### Calculated lattice parameter a and density of crystals of space group I-42m

The table below lists the lattice parameter a and density of 8 crystals of space group I-42m, calculated with PBE in ABINIT. The mean atomic mass requires no calculation, since it is determined by the formula alone.

```
crystal    mean atomic mass (u)   a (Å)  density (g/cm³)
Li2ZnSnS4                    41  5.4727             3.13
In2TlSbS4                    86  7.7960             4.76
CaTiAl2O6                    24  5.1796             4.06
SrTi2PbO6                    49  5.5787             6.56
InTl2SbS4                    97  7.8757             5.31
BaTiAl2O6                    34  5.4379             5.12
Zr3HfO8                      48  5.1089             7.00
SrTiAl2O6                    29  5.2581             4.67
```

Among these crystals, InTl2SbS4 has the largest lattice parameter a, at 7.8757 Å, and Zr3HfO8 the smallest, at 5.1089 Å. Crystals with a higher mean atomic mass tend to have a larger lattice parameter a as well. Zr3HfO8 and BaTiAl2O6 run against this tendency. Zr3HfO8 has the higher mean atomic mass of the two (48 u and 34 u), while its lattice parameter a is smaller (5.1089 Å and 5.4379 Å). The lattice parameter a rises steadily along the series CaTiAl2O6 5.1796 Å, SrTiAl2O6 5.2581 Å, BaTiAl2O6 5.4379 Å, in which one element descends its group of the periodic table. A mean lattice parameter a of 7.0481 Å is found for the 3 crystals that contain sulfur, compared with 5.3126 Å for the rest.